Using VASP at the PBEsol level, we calculated the work function and surface energy of 12 films with (11-20) faces. The results are tabulated below.

<table>
<tr><th>crystal</th><th>crystal structure</th><th>film</th><th>work function (eV)</th><th>surface energy (J/m²)</th></tr>
<tr><td>SiGe2C(11-20)</td><td>P3m1</td><td>5.3 Å</td><td>5.0</td><td>0.9</td></tr>
<tr><td>PdTeSe(11-20)</td><td>P3m1</td><td>9.7 Å</td><td>4.6</td><td>0.8</td></tr>
<tr><td>NiSi2(11-20)</td><td>P-3m1</td><td>7.1 Å</td><td>4.6</td><td>1.3</td></tr>
<tr><td>GaInN2(11-20)</td><td>R-3m</td><td>7.8 Å</td><td>4.6</td><td>1.7</td></tr>
<tr><td>AlAg(11-20)</td><td>R-3m</td><td>8.8 Å</td><td>4.4</td><td>1.1</td></tr>
<tr><td>AlCuAg2(11-20)</td><td>P3m1</td><td>8.5 Å</td><td>4.4</td><td>1.3</td></tr>
<tr><td>NbSi3C4(11-20)</td><td>R3m</td><td>7.8 Å</td><td>4.4</td><td>2.4</td></tr>
<tr><td>Ti2Co2NiSi4(11-20)</td><td>P3m1</td><td>7.5 Å</td><td>4.3</td><td>2.0</td></tr>
<tr><td>CrTe(11-20)</td><td>NiAs type</td><td>6.0 Å</td><td>4.3</td><td>0.7</td></tr>
<tr><td>Bi4Te2Se(11-20)</td><td>R-3m</td><td>11.0 Å</td><td>4.2</td><td>0.5</td></tr>
<tr><td>Nb3VN4(11-20)</td><td>P-6m2</td><td>7.3 Å</td><td>4.0</td><td>2.8</td></tr>
<tr><td>Sc2In(11-20)</td><td>P6_3/mmc</td><td>7.5 Å</td><td>3.9</td><td>1.3</td></tr>
</table>

The highest surface energy in the table belongs to Nb3VN4(11-20), at 2.8 J/m², and the lowest to Bi4Te2Se(11-20), at 0.5 J/m². No clear trend links the work function to the surface energy across this set. The mean surface energy is 0.7 J/m² among the 3 crystals that contain tellurium and 1.6 J/m² among the rest.